Overview of volume per atom, static permittivity and band gap in crystals that contain gallium

This table lists the volume per atom, static permittivity and band gap of 8 crystals that contain gallium, as calculated with r2SCAN+D4 in the unnamed plane-wave code.

| crystal | structure | volume per atom (Å³) | static relative permittivity | band gap (eV) |
|---|---|---|---|---|
| MgAlGaSe4 | I-4 | 25.19 | 7.99 | 2.968 |
| Be2GaCuS4 | I-42m | 16.24 | 8.35 | 2.486 |
| AlGaTeS2 | Cc | 25.35 | 8.03 | 2.406 |
| Zn2GaAgS4 | I-42m | 20.25 | 8.72 | 2.086 |
| AlGaCu2S4 | I-4 | 18.25 | 8.70 | 1.773 |
| Ga2SiS | I-42d | 21.25 | 13.71 | 1.699 |
| AgGaS2 | I-42d | 21.23 | 8.89 | 1.612 |
| GaSe | Pnnm | 25.77 | 11.24 | 1.609 |

As a rule, a higher static permittivity goes with a smaller band gap in this table, though not in every case. Compared with AlGaTeS2, Be2GaCuS4 has the higher static permittivity (8.35 against 8.03), yet its band gap, at 2.486 eV against 2.406 eV, is larger.